# A table of ionisation energy, minimum direct gap and electron affinity for films with (11-20) faces that contain sulfur

Below are the ionisation energy, minimum direct gap and electron affinity of 10 films with (11-20) faces that contain sulfur. Each value comes from an LDA calculation carried out in GPAW. The calculations use crystal structures that had already been relaxed with another method, PBEsol.

| crystal | crystal structure | film | ionisation energy (eV) | minimum direct gap (eV) | electron affinity (eV) |
|---|---|---|---|---|---|
| Pb2SeS(11-20) | R-3m | 4.2 Å | 4.9 | 1.706 | 3.34 |
| Zn3SeS2(11-20) | P3m1 | 3.9 Å | 6.2 | 2.589 | 3.60 |
| ZnS(11-20) | wurtzite | 7.6 Å | 6.4 | 2.603 | 3.80 |
| CdZnS2(11-20) | R3m | 3.9 Å | 6.3 | 2.460 | 3.83 |
| GeS(11-20) | R3m | 9.4 Å | 4.9 | 0.861 | 4.15 |
| B2CS(11-20) | R3m | 8.7 Å | 4.8 | 0.993 | 4.18 |
| ScInS2(11-20) | – | 7 Å, S at the surface | 5.3 | 1.164 | 4.26 |
| CdHgTeS(11-20) | P3m1 | 6.6 Å | 5.8 | 1.328 | 4.44 |
| In2CS(11-20) | R3m | 5.7 Å | 4.9 | 0.395 | 4.57 |
| GaCuS2(11-20) | P3m1 | 5.6 Å | 5.6 | 0.886 | 4.68 |

At 2.603 eV, the minimum direct gap of ZnS(11-20) is the largest in the table. At the other end stands In2CS(11-20), whose minimum direct gap of 0.395 eV is the smallest. Crystals with a larger minimum direct gap tend to have a higher ionisation energy as well. One exception is Pb2SeS(11-20), which has a larger minimum direct gap than GaCuS2(11-20) (1.706 eV against 0.886 eV) but a lower ionisation energy (4.9 eV against 5.6 eV). B2CS(11-20) and GeS(11-20) also go against the tendency. With 0.993 eV for B2CS(11-20) and 0.861 eV for GeS(11-20), B2CS(11-20) has the larger minimum direct gap, and yet its ionisation energy of 4.8 eV is lower than that of GeS(11-20) at 4.9 eV. A mean minimum direct gap of 2.551 eV belongs to the 3 crystals that contain zinc, and one of 1.048 eV to all the others.